# Formation energy, minimum optical phonon frequency and density of states near the Fermi level across crystals that contain iridium

The numbers below are calculated, not measured: formation energy, minimum optical phonon frequency and density of states near the Fermi level for 6 crystals that contain iridium, obtained with AM05 in VASP 6.6.1. The mean atomic mass is listed for reference. It is fixed by the composition, not computed.

```
crystal    structure  formation energy (eV/atom)  min. optical phonon at Γ (cm⁻¹)  DOS within 0.2 eV of the Fermi level (states/eV per atom)  mean atomic mass (u)
TiAlCuIr       F-43m                     -0.6443                           113.66                                                       0.84                    83
AlIr3     Cu3Au type                     -0.3162                           102.53                                                       1.01                   151
In2Ir         P4/mmm                     -0.1015                            90.17                                                       0.29                   141
GaIr3     Cu3Au type                     -0.0373                            87.39                                                       1.11                   162
InIr3     Cu3Au type                      0.1539                           101.16                                                       1.02                   173
Ir3Pb     Cu3Au type                      0.4661                            71.93                                                       1.28                   196
```

If you sort by minimum optical phonon frequency, TiAlCuIr comes out on top with 113.66 cm⁻¹ and Ir3Pb at the bottom with 71.93 cm⁻¹. On the whole, minimum optical phonon frequency and formation energy move in opposite directions here. Where the minimum optical phonon frequency is higher, the formation energy is usually lower. Compare InIr3 with In2Ir. Although InIr3 has the higher minimum optical phonon frequency, 101.16 cm⁻¹ against 90.17 cm⁻¹, its formation energy of 0.1539 eV/atom is higher than that of In2Ir, -0.1015 eV/atom. AlIr3 and InIr3 have nearly the same minimum optical phonon frequency (102.53 cm⁻¹ and 101.16 cm⁻¹), but their formation energy differs clearly: -0.3162 eV/atom against 0.1539 eV/atom. In AlIr3 102.53 cm⁻¹, GaIr3 87.39 cm⁻¹, InIr3 101.16 cm⁻¹, one element is replaced by heavier members of the same group, and the minimum optical phonon frequency shows no steady trend.